For 10 crystals of space group Cmcm, the minimum direct gap and formation energy shown below come from calculations with rev-vdW-DF2, run in VASP 6.6.1. No calculation was needed for the mean atomic mass, which the formula determines.

\begin{tabular}{lrrr}
\hline
crystal & minimum direct gap (eV) & formation energy (eV/atom) & mean atomic mass (u) \\
\hline
CuBiTeCl2 & 1.2 & -0.566 & 94.21 \\
AgBiCl2O & 1.1 & -0.924 & 80.75 \\
WO2F2 & 3.7 & -2.526 & 50.77 \\
GeTe & 0.6 & 0.009 & 100.11 \\
Sn3SO6 & 2.6 & -1.457 & 48.42 \\
CuBiSeCl2 & 0.7 & -0.671 & 84.48 \\
SnSe & 0.3 & -0.469 & 98.84 \\
Pb3SeO6 & 1.8 & -1.105 & 79.66 \\
Sn2O3 & 1.8 & -1.571 & 57.08 \\
AgBiSeCl2 & 1.1 & -0.683 & 93.34 \\
\hline
\end{tabular}

Looking at minimum direct gap alone, WO2F2 leads with 3.7 eV, and SnSe trails with 0.3 eV. Where the formation energy is higher, the minimum direct gap is mostly smaller. Not every pair fits. With a formation energy of -0.566 eV/atom, CuBiTeCl2 is ahead of AgBiCl2O at -0.924 eV/atom, but its minimum direct gap of 1.2 eV is larger than the 1.1 eV of AgBiCl2O. Among the 5 crystals that contain oxygen, the mean minimum direct gap is 2.2 eV. For all the others it is 0.8 eV.